Listed are 7 tin vacancies in crystals that contain sulfur with their outward shift of the neighbours, maximum shift of a host atom, defect formation energy and maximum gap near the Fermi level, all computed at the r2SCAN level in VASP.

| crystal | crystal structure | defect | mean outward shift of neighbours (Å) | max. shift of a host atom (Å) | defect formation energy (eV) | max. gap near the Fermi level (eV) |
|---|---|---|---|---|---|---|
| Sn3TeSeS | P3m1 | Sn vacancy (next to 3 S and 3 Se), cell of 23 atoms | 0.201 | 0.39 | 0.444 | 0.4 |
| Sn2SO3 | R-3m | Sn vacancy (6-fold site), cell of 23 atoms | 0.373 | 0.41 | 10.132 | 2.0 |
| HfSn3S8 | R-3m | Sn vacancy, cell of 23 atoms | -0.186 | 0.82 | 2.778 | 1.2 |
| ZrTiSn2S8 | C2/m | Sn vacancy, cell of 23 atoms | -0.183 | 0.85 | 2.691 | 0.7 |
| TiSn3SeS7 | Cm | Sn vacancy (next to 6 S), cell of 23 atoms | -0.163 | 0.95 | 2.313 | 1.0 |
| ZrSnSe2S2 | P-4 | Sn vacancy (next to 4 Se), cell of 23 atoms | -0.827 | 1.19 | 2.728 | 0.9 |
| Sr2SnS4 | Ama2 | Sn vacancy, cell of 27 atoms | -0.611 | 2.68 | 3.875 | 1.6 |

The maximum gap near the Fermi level ranges from 0.4 eV for the Sn vacancy in Sn3TeSeS to 2.0 eV for the Sn vacancy in Sn2SO3. Where the maximum gap near the Fermi level is larger, the defect formation energy is mostly higher as well. The Sn vacancy in TiSn3SeS7 and the Sn vacancy in ZrTiSn2S8 run against the tendency. The Sn vacancy in TiSn3SeS7 has the larger maximum gap near the Fermi level, 1.0 eV against 0.7 eV, yet the lower defect formation energy, 2.313 eV against 2.691 eV. Defect energies are for neutral defects, with atoms exchanged with the pure elements.